## Calculated bulk modulus, elastic constant C44 and lattice parameter a of crystals of the CsCl type

This table collects calculated bulk modulus, elastic constant C44 and lattice parameter a for 7 crystals of the CsCl type, obtained with LDA as implemented in GPAW 26.7.0.

| crystal | bulk modulus (GPa) | C44 (GPa) | a (Å) |
|---|---|---|---|
| WMo | 314.92 | 131.1 | 3.1193 |
| VMn | 282.07 | 94.5 | 2.8135 |
| HfPt | 207.52 | 51.6 | 3.2663 |
| HfCo | 194.49 | 53.5 | 3.0796 |
| CdAg | 115.01 | 62.8 | 3.2589 |
| YZn | 72.58 | 48.1 | 3.4710 |
| CaIn | 43.49 | 44.3 | 3.7337 |

Crystals with a higher elastic constant C44 mostly have a higher bulk modulus as well. Compared with HfPt, CdAg has the higher elastic constant C44 (62.8 GPa against 51.6 GPa), but its bulk modulus, 115.01 GPa, is lower than the 207.52 GPa of HfPt. Of all entries, WMo has the highest elastic constant C44 (131.1 GPa) and CaIn the lowest (44.3 GPa).